This log entry collects the shear modulus and mean nearest-neighbour distance of 6 crystals that contain ruthenium, calculated at the PET-OMat-S level in UPET.

<table>
<tr><th>crystal</th><th>structure</th><th>shear modulus (GPa)</th><th>mean nearest-neighbour distance (Å)</th></tr>
<tr><td>NiPtRu6Si4</td><td>Pm</td><td>90</td><td>2.4503</td></tr>
<tr><td>AgRhRu2</td><td>P3m1</td><td>93</td><td>2.6537</td></tr>
<tr><td>RbRu2O6</td><td>Fd-3m</td><td>74</td><td>2.0518</td></tr>
<tr><td>NiIr2RuSi8</td><td>Cmmm</td><td>44</td><td>2.4092</td></tr>
<tr><td>TiNbRu2</td><td>P4/mmm</td><td>81</td><td>2.6816</td></tr>
<tr><td>Ag2AuRu</td><td>Pmm2</td><td>44</td><td>2.7386</td></tr>
</table>

Knowing the shear modulus of a crystal here says little about its mean nearest-neighbour distance.